CP2K calculations with PBE+D3(BJ) give the lattice parameter c and volume per atom listed here for 6 crystals of space group Imm2 that contain nitrogen.

```
crystal    c (Å)  volume per atom (Å³)
AlB7N8      4.52                   9.5
AgS2N       5.22                  17.5
GaIn2AsN2   5.32                  17.9
AgSe2N      5.36                  19.5
NaNO2       5.54                  13.4
Na3PN2O6    5.79                  14.2
```

Of all crystals here, Na3PN2O6 has the largest lattice parameter c and AlB7N8 the smallest. Sorting by the lattice parameter c leaves the volume per atom without a clear pattern.